This table brings together 13 crystals that contain nitrogen and their elastic constant C44 and minimum optical phonon frequency. The numbers come from PET-OMat-S calculations run in UPET 0.3.1.

<table>
<tr><th>crystal</th><th>structure</th><th>C44 (GPa)</th><th>min. optical phonon at Γ (cm⁻¹)</th></tr>
<tr><td>TaW2N3</td><td>I4/mmm</td><td>22</td><td>−70</td></tr>
<tr><td>In5Sb3N2</td><td>R3m</td><td>14</td><td>21</td></tr>
<tr><td>ScAl4BN6</td><td>P3m1</td><td>52</td><td>72</td></tr>
<tr><td>Cu4SnN4</td><td>P-43m</td><td>51</td><td>73</td></tr>
<tr><td>AlGa2AsN2</td><td>P3m1</td><td>55</td><td>87</td></tr>
<tr><td>Zr3Ge3N8</td><td>R-3m</td><td>57</td><td>88</td></tr>
<tr><td>TaFeN2</td><td>P-6m2</td><td>13</td><td>102</td></tr>
<tr><td>WN</td><td>NiAs type</td><td>158</td><td>106</td></tr>
<tr><td>ZrTiWN3</td><td>P3m1</td><td>173</td><td>106</td></tr>
<tr><td>HfWN2</td><td>P-6</td><td>163</td><td>137</td></tr>
<tr><td>Ta5NbN6</td><td>P-62m</td><td>185</td><td>152</td></tr>
<tr><td>V3Al2N</td><td>P4_132</td><td>128</td><td>154</td></tr>
<tr><td>YHfN2</td><td>P4/mmm</td><td>137</td><td>170</td></tr>
</table>

- If you sort the crystals by minimum optical phonon frequency, the elastic constant C44 generally climbs along with it, if not at every single step.
- TaFeN2 goes against this: its minimum optical phonon frequency is higher than that of ScAl4BN6 (102 cm⁻¹ against 72 cm⁻¹), yet its elastic constant C44 is lower (13 GPa against 52 GPa).
- The elastic constant C44 ranges from 13 GPa for TaFeN2 up to 185 GPa for Ta5NbN6.

Negative values in the phonon table are how imaginary frequencies are written here. When one appears, the structure is not stable in the form shown.